Densities of states near the Fermi level of crystals that contain magnesium: calculated values

In the table, calculated values of the densities of states near the Fermi level are given for 12 crystals that contain magnesium. The calculations were performed with GPAW 26.7.0 at the r2SCAN level. The crystal structures had been relaxed beforehand with PBEsol. The mean atomic mass is not a result of the calculations but follows directly from the chemical formula.

```
crystal	structure	mean atomic mass (u)	DOS within 0.2 eV of the Fermi level (states/eV per atom)
Mg3Sn	Cu3Au type	48	0.365
MgNi3C	Pm-3m	42	0.843
MgAl3	Cmmm	26	0.346
MgAgSb	half-Heusler	85	0.115
MgCu2	cubic Laves	50	0.398
MgCuO2	P-6m2	30	0.430
MgMoF6	R-3	29	0.884
MgCdAg2	Heusler	88	0.249
MgNi2Ge	Heusler	54	0.503
MgAl2	cubic Laves	26	0.331
MgNi2Sn	Heusler	65	0.474
Ca2MgHgPd	Imm2	82	0.525
```

The highest density of states near the Fermi level in the table is found for MgMoF6 (0.884 states/eV per atom), and the lowest for MgAgSb (0.115 states/eV per atom). For the crystals listed, the mean atomic mass does not follow the density of states near the Fermi level in any evident way. When the crystals are divided according to whether they contain nickel, mean densities of states near the Fermi level of 0.607 states/eV per atom (for the 3 that do) and 0.405 states/eV per atom (for the others) are found.